The table below lists density and maximum atomic spin moment for 12 crystals that contain gadolinium, calculated with PBE in the unnamed code. The average atomic mass column is taken from the chemical formula, not computed.

| crystal | structure | density (g/cm³) | max. spin moment of an atom (μB) | mean atomic mass (u) |
|---|---|---|---|---|
| LaGd3Pt4Bi4 | P-43m | 11.56 | 6.95 | 185.58 |
| GdLuIn2 | Heusler | 8.81 | 7.03 | 140.47 |
| NaGdInHg | P4/nmm | 7.87 | 6.98 | 123.91 |
| GdYSb2 | R-3m | 6.70 | 6.95 | 122.42 |
| GdYAs2 | R-3m | 6.54 | 6.93 | 99.00 |
| GdCuAs2 | P4/nmm | 7.99 | 6.92 | 92.66 |
| CeGd3O4 | Amm2 | 7.05 | 6.83 | 84.48 |
| GdTaP2Cl2 | R-3m | 5.92 | 6.86 | 78.51 |
| Gd2O3 | Ia-3 | 7.53 | 6.80 | 72.50 |
| NaGdO2 | I4_1/amd | 6.06 | 6.80 | 53.06 |
| GdScO3 | P-3m1 | 6.49 | 6.74 | 50.04 |
| GdSc2InO6 | P-3m1 | 6.12 | 6.72 | 45.80 |

There is a positive tendency between mean atomic mass and maximum atomic spin moment. Where the mean atomic mass is higher, the maximum atomic spin moment is mostly larger too. LaGd3Pt4Bi4 and NaGdInHg do not fit the tendency. The mean atomic mass of LaGd3Pt4Bi4 is higher (185.58 u against 123.91 u), while its maximum atomic spin moment is smaller (6.95 μB against 6.98 μB). The largest maximum atomic spin moment in the table belongs to GdLuIn2 (7.03 μB), the smallest to GdSc2InO6 (6.72 μB).